Density, volume per atom and formation energy for crystals that contain arsenic

For 12 crystals that contain arsenic we ran PBEsol calculations in VASP. The table shows the resulting density, volume per atom and formation energy. The mean atomic mass in the table is not a calculated result. It follows directly from the formula.

```
crystal,structure,mean atomic mass (u),density (g/cm³),volume per atom (Å³),formation energy (eV/atom)
Ca6As3BrCl2,P31m,51.3,2.9,29.7,-1.6194
MgIn2SnAs4,P1,84.0,5.0,27.9,-0.2258
GaIn3As4,R3m,89.2,5.5,26.9,-0.2058
Al2Ga2SbAs3,Pmm2,67.5,4.6,24.2,-0.2877
Al3In2As3P2,R3m,59.7,4.2,23.9,-0.3483
Ga6SbAs2P3,P3m1,65.2,4.9,22.3,-0.2734
AuAs3,P4/mmm,105.4,9.0,19.5,0.0915
Cu4BiAsP2S4,Pm,60.7,5.3,19.1,-0.1741
InBAsP,Ima2,57.9,5.1,18.8,0.1350
TaNbAs4,P2/m,95.6,9.0,17.7,-0.5556
Ga5SbAs2N4,P3m1,56.4,6.2,15.1,-0.2135
CrInAsO6,P312,37.5,6.1,10.2,-1.4027
```

The largest volume per atom in the table belongs to Ca6As3BrCl2 (29.7 Å³). The smallest volume per atom belongs to CrInAsO6 (10.2 Å³). On the whole, a higher density goes with a smaller volume per atom in this table. Expect some exceptions.

Not every pair follows this. For MgIn2SnAs4 the density is 5.0 g/cm³ and the volume per atom is 27.9 Å³. For Al3In2As3P2 they are 4.2 g/cm³ and 23.9 Å³. So the higher density here comes with the larger volume per atom. Density is mean atomic mass over volume per atom, so a larger volume per atom can be outweighed by heavier atoms. That is what happens for MgIn2SnAs4: its mean atomic mass is 84.0 u, against 59.7 u for Al3In2As3P2, and this makes it the denser crystal.